The mean nearest-neighbour distance, elastic constant C11, basal-plane phonon-limited electron mobility at 300 K and elastic constant C44 of crystals that contain boron

The table below lists the mean nearest-neighbour distance, elastic constant C11, basal-plane phonon-limited electron mobility at 300 K and elastic constant C44 of 14 crystals that contain boron, calculated with PBEsol in Quantum ESPRESSO. Mobilities combine HSE06 bands (VASP) with GGA electron–phonon couplings (Quantum ESPRESSO).

\begin{tabular}{lrrrrr}
\hline
crystal & structure & mean nearest-neighbour distance (Å) & C11 (GPa) & basal-plane phonon-limited electron mobility at 300 K (cm²/(V s)) & C44 (GPa) \\
\hline
Ca3BN3 & P4/mmm & 1.893 & 175.14 & 96 & 7.46 \\
BPSe4 & I-4 & 2.085 & 58.88 & 62 & 33.73 \\
BPS4 & I-4 & 1.947 & 77.95 & 21 & 45.53 \\
LiBC & P6\_3/mmc & 1.837 & 655.47 & 371 & 56.49 \\
GaBP2 & P3m1 & 2.075 & 218.70 & 467 & 66.25 \\
AlBAsN & R3m & 1.791 & 338.73 & 369 & 71.38 \\
AlB2As3 & I-4m2 & 2.164 & 223.23 & 395 & 83.71 \\
AlBP2 & P-4m2 & 2.110 & 224.39 & 221 & 87.86 \\
InB2PN2 & I-4m2 & 1.818 & 361.27 & 279 & 128.19 \\
Al2InBN4 & P-42m & 1.770 & 318.19 & 861 & 155.75 \\
GaB2PN2 & I-4m2 & 1.772 & 447.10 & 344 & 195.93 \\
Al2GaBN4 & I-42m & 1.722 & 355.51 & 746 & 201.93 \\
AlB2N3 & I-4m2 & 1.645 & 670.86 & 493 & 240.03 \\
B3PN2 & I-4m2 & 1.670 & 615.06 & 450 & 294.88 \\
\hline
\end{tabular}

A crystal with a higher basal-plane phonon-limited electron mobility at 300 K usually also has a higher elastic constant C44, with some exceptions. GaBP2 and GaB2PN2 run against this tendency. GaBP2 has the higher basal-plane phonon-limited electron mobility at 300 K of the two (467 cm²/(V s) and 344 cm²/(V s)), while its elastic constant C44 is lower (66.25 GPa and 195.93 GPa). A further exception is LiBC against AlBP2: its basal-plane phonon-limited electron mobility at 300 K is higher (371 cm²/(V s) against 221 cm²/(V s)), yet its elastic constant C44 is lower (56.49 GPa against 87.86 GPa). The 6 crystals that contain aluminium have a mean basal-plane phonon-limited electron mobility at 300 K of 514 cm²/(V s), while the others average 261 cm²/(V s).